I computed formation energies for 10 crystals of space group I4mm that contain germanium with PBE, using VASP 6.6.1. The results are in the table. The mean atomic mass follows from the formula alone.

| crystal | formation energy (eV/atom) | mean atomic mass (u) |
|---|---|---|
| NbW4Si9Ge | -0.3174 | 76.9 |
| VW3Si7Ge | -0.3056 | 72.6 |
| WSiGe | -0.1005 | 94.9 |
| Ni4SiGe3 | -0.2558 | 60.1 |
| Ir4SiGe3 | -0.1393 | 126.9 |
| VW4Si9Ge | -0.3084 | 74.1 |
| Ge5Te2SeS2 | -0.1131 | 76.1 |
| TaW4Si9Ge | -0.3025 | 82.8 |
| Pd4SiGe3 | -0.4104 | 84.0 |
| SrSc2HfGe2 | -0.3873 | 83.5 |

Of all entries, WSiGe has the highest formation energy (-0.1005 eV/atom) and Pd4SiGe3 the lowest (-0.4104 eV/atom). The mean atomic mass and the formation energy show no clear connection here. Replacing one element by the next in its group gives no steady trend in the formation energy: VW4Si9Ge -0.3084 eV/atom, NbW4Si9Ge -0.3174 eV/atom, TaW4Si9Ge -0.3025 eV/atom.